We now look at 11 films that contain nickel. Their mean nearest-neighbour distance, work function and density of states near the Fermi level, as given below, come from PBEsol calculations carried out in VASP 6.6.1.

| crystal | crystal structure | film | mean nearest-neighbour distance (Å) | work function (eV) | DOS within 0.2 eV of the Fermi level (states/eV per atom) |
|---|---|---|---|---|---|
| Ni2Pd(001) | C2/c | 4.2 Å | 2.4575 | 5.20 | 1.9 |
| Ni3Pd(010) | P2_1/m | 7.2 Å | 2.4118 | 5.04 | 1.7 |
| Co2NiPt3(100) | C2/m | 13.1 Å | 2.5551 | 5.48 | 1.2 |
| VNi3(100) | I4/mmm | 8.7 Å | 2.4130 | 4.81 | 1.1 |
| NiMo(101) | – | 11 Å, Ni at the surface | 2.5600 | 4.98 | 1.0 |
| YNi2Si2(100) | I4/mmm | 5.9 Å | 2.3688 | 4.19 | 0.6 |
| ZnGaNi2(110) | – | 8 Å, Ga at the surface | 2.4195 | 4.82 | 0.5 |
| TaNi3(100) | Pmmn | 6.3 Å | 2.4783 | 4.86 | 0.4 |
| AlNi4Si3(100) | – | 10 Å, Al at the surface | 2.2778 | 4.17 | 0.4 |
| CoNi2Si6(10-10) | P-3m1 | 9.8 Å | 2.2781 | 4.85 | 0.3 |
| Ni2Si(111) | antifluorite | 6.1 Å | 2.2320 | 4.53 | 0.3 |

Crystals with a larger work function mostly have a larger mean nearest-neighbour distance as well, although this is a tendency rather than a strict rule. An exception appears with Ni2Pd(001) and NiMo(101). The mean nearest-neighbour distance of Ni2Pd(001) is smaller (2.4575 Å, against 2.5600 Å for NiMo(101)), even though Ni2Pd(001) has the larger work function (5.20 eV, against 4.98 eV).

Ni3Pd(010) and ZnGaNi2(110) form a further exception. The work function of Ni3Pd(010) is larger (5.04 eV against 4.82 eV for ZnGaNi2(110)), while the mean nearest-neighbour distance of Ni3Pd(010) is smaller, with 2.4118 Å against 2.4195 Å. Averaged over the 4 crystals that contain silicon, the work function is 4.44 eV, compared with 5.03 eV for the remaining crystals. Among these crystals, Co2NiPt3(100) has the largest work function, at 5.48 eV, and AlNi4Si3(100) the smallest work function, at 4.17 eV.